## Crystals that contain niobium: Young's modulus and bulk modulus

The table below lists the Young's modulus and bulk modulus of 7 crystals that contain niobium, calculated with PET-OMat-S in UPET 0.3.1. No calculation is needed for the mean atomic mass, which is determined by the formula.

```
crystal    structure  Young's modulus (GPa)  bulk modulus (GPa)  mean atomic mass (u)
HfNb          P2_1/m                     78                 117                   136
Nb2VSn          Ama2                     97                 140                    89
NbCoRu          Imma                    217                 232                    84
TaNb3Co12     P4/mmm                    283                 206                    73
TaNbW2Si8       Cmm2                    334                 191                    72
HfNbSi4         Amm2                    209                 140                    64
Ti2Nb2VN5       I4mm                    263                 272                    40
```

The bulk modulus ranges from 117 GPa for HfNb to 272 GPa for Ti2Nb2VN5. Where the bulk modulus is higher, the Young's modulus is in most cases higher too. For NbCoRu and TaNbW2Si8, the tendency is reversed. Although NbCoRu has the higher bulk modulus (232 GPa against 191 GPa), its Young's modulus of 217 GPa is lower than that of TaNbW2Si8, 334 GPa.